A table of films that contain antimony with their mean nearest-neighbour distance, band gap and electron affinity

The table below lists the mean nearest-neighbour distance, band gap and electron affinity of 8 films that contain antimony, all calculated with PBEsol in VASP 6.6.1.

```
crystal	crystal structure	film	mean nearest-neighbour distance (Å)	band gap (eV)	electron affinity (eV)
NaSb(001)	P2_1/c	11.0 Å	3.0238	0.8	2.7
Al3Ga2Sb5(11-20)	R3m	4.3 Å	2.6166	1.2	3.8
AlGa2Sb3(010)	Imm2	13.0 Å	2.6413	0.5	4.1
Al4Ga2Sb3As3(11-20)	–	9 Å, As at the surface	2.5242	0.8	4.2
GaAlSb2(11-20)	R3m	10.9 Å	2.6438	0.4	4.2
Al5SbAs4(11-20)	R3m	8.2 Å	2.4638	0.9	4.3
Al2B2SbAs3(010)	Cm	9.3 Å	2.1930	0.4	4.5
ZnSiSbAs(11-20)	–	8 Å, As at the surface	2.3976	0.3	4.6
```

The electron affinity ranges from 2.7 eV for NaSb(001) up to 4.6 eV for ZnSiSbAs(11-20). Now compare electron affinity with mean nearest-neighbour distance. On the whole, the crystals with a larger electron affinity are the ones whose mean nearest-neighbour distance is smaller. An exception appears with GaAlSb2(11-20) and Al3Ga2Sb5(11-20). Although GaAlSb2(11-20) has the larger electron affinity (4.2 eV against 3.8 eV), its mean nearest-neighbour distance of 2.6438 Å is larger than the 2.6166 Å of Al3Ga2Sb5(11-20).